## Results for crystals that contain selenium: band gaps

VASP was used with PBE+SOC to calculate the band gaps of 16 crystals that contain selenium. The table gives the results. The crystal structures were relaxed beforehand with PBEsol. The column of mean atomic mass is not output of the calculations. It is taken from the formula.

```
crystal     structure  band gap (eV)  mean atomic mass (u)
TiSeSN2         I-4m2          0.000                  37.4
MgBe4Se4S        Imm2          2.393                  40.8
Be4CdSe4S        Imm2          2.308                  49.6
Mg2Sn2SeS3         Cm          0.776                  57.6
Be4PbSe4S        Imm2          0.234                  59.1
HfSeSN2         I-4m2          0.000                  63.5
Ge2Sn2SeS3         Cm          0.000                  69.7
ZnSe         wurtzite          1.287                  72.2
Cd4SeS3         Pm-3m          0.000                  78.1
Cd2Sn2SeS3         Cm          0.155                  79.7
LiAuSe       P6_3/mmc          0.000                  94.3
NaAuSe       P6_3/mmc          0.000                  99.6
Sn2Pb2SeS3         Cm          0.228                 103.4
Sn2PbSe2S       P-3m1          0.276                 105.8
CaPb3Se2S2       R-3m          0.378                 110.5
HgSe           P3_121          0.485                 139.8
```

Split the table in two. The 3 crystals that contain beryllium average 1.645 eV in band gap. The others average 0.276 eV. No clear trend links the band gap to the mean atomic mass in these crystals.